### A comparison of density and mean nearest-neighbour distance for elemental crystals

The table below lists the density and mean nearest-neighbour distance of 7 elemental crystals, all of which were calculated with GFN1-xTB in tblite.

```
crystal,density (g/cm³),mean nearest-neighbour distance (Å)
C (P4_32_12),3.68,1.5590
Ge (P4_2/mnm),4.44,2.4862
Sn (Cmcm),5.30,2.8013
Sn (Ia-3),6.58,2.8035
Ag (hcp),9.47,2.9788
Pd (I4/mmm),11.18,2.7452
W (Cccm),17.58,2.8087
```

There is a tendency in the table for a higher density to go together with a larger mean nearest-neighbour distance, even if not every crystal fits it. An example that breaks the trend is Pd, whose density of 11.18 g/cm³ is higher than the 6.58 g/cm³ of Sn (Ia-3), but whose mean nearest-neighbour distance of 2.7452 Å is smaller than the 2.8035 Å of Sn (Ia-3). Of all the crystals in the table, Ag has the largest mean nearest-neighbour distance at 2.9788 Å, while C has the smallest mean nearest-neighbour distance at 1.5590 Å.